The values in the table were obtained from MACE-MPA-0 calculations in MACE and cover the volume per atom and density of 7 crystals of two elements. The mean atomic mass was derived from the formula of each crystal rather than calculated.

```
crystal  structure  mean atomic mass (u)  volume per atom (Å³)  density (g/cm³)
Nb2C     CdI2 type                    66                  14.1              7.8
CaO2      fluorite                    24                  14.1              2.8
TiGa3       P4/mmm                    64                  17.3              6.2
ZrTa4         I4/m                   163                  19.2             14.1
ScNb2     P6_3/mmc                    77                  19.4              6.6
VTe           Cmcm                    89                  22.0              6.7
GeSe2         Pbcn                    77                  25.5              5.0
```

- The highest density in the table was found for ZrTa4 (14.1 g/cm³), the lowest density for CaO2 (2.8 g/cm³).
- On the whole, the mean atomic mass was higher where the density was higher, although the tendency was not strict.
- The tendency did not hold for Nb2C and ScNb2. Although the density of Nb2C was higher (7.8 g/cm³, compared with 6.6 g/cm³), its mean atomic mass came out lower (66 u, compared with 77 u).
- ScNb2 had heavier atoms than Nb2C and was still less dense. The reason was the volume per atom, which was 19.4 Å³ for ScNb2 and 14.1 Å³ for Nb2C.